Calculations with HSE06@PBE in GPAW 26.7.0 provided the minimum direct gaps of the 8 crystals that contain carbon in the table. Structural relaxation was carried out beforehand with rev-vdW-DF2. The column of mean atomic masses follows from the formulas and requires no calculation of the crystals.

```
crystal              mean atomic mass (u)  minimum direct gap (eV)
BaPb2C2O6F2 (R-3m)                   54.6                    5.335
B2SeC (P3m1)                         28.2                    4.297
SiH5CBrN2Cl2 (Pmm2)                  18.7                    1.915
B2CS (P3m1)                          16.4                    4.890
SnC (P-6m2)                          65.4                    1.732
SiC (P-6m2)                          20.0                    2.667
GeC (P-6m2)                          42.3                    2.248
Zn3CS (R32)                          48.0                    2.322
```

Sorting the crystals by minimum direct gap does not produce any clear ordering in mean atomic mass. For SiC 2.667 eV, GeC 2.248 eV, SnC 1.732 eV, the minimum direct gap becomes smaller with each step down the group of the exchanged element.